This table covers 8 crystals of two elements. The columns give band gaps, calculated with PBEsol using FLEUR MaX-R8.1. Structure relaxation was done separately, with PBE. Unlike the other columns, the mean atomic mass follows from the formula and was not calculated. Calculations with PBEsol usually underestimate band gaps compared with measurement.

| crystal | structure | band gap (eV) | mean atomic mass (u) |
|---|---|---|---|
| LaSn3 | Cu3Au type | 0.000 | 123.8 |
| MnNi3 | Pmmm | 0.000 | 57.8 |
| CoPd | CsCl type | 0.000 | 82.7 |
| SiSn | NiAs type | 0.000 | 73.4 |
| CuBr | wurtzite | 0.333 | 71.7 |
| B6As | R-3m | 2.589 | 20.0 |
| MgO | Pm-3n | 2.800 | 20.2 |
| SiO2 | P4_2/mnm | 4.990 | 20.0 |

Crystals with a larger band gap mostly have a lower mean atomic mass. CuBr and MnNi3 go against the tendency. The band gap is larger for CuBr, at 0.333 eV against 0.000 eV. Its mean atomic mass is still higher, at 71.7 u against 57.8 u.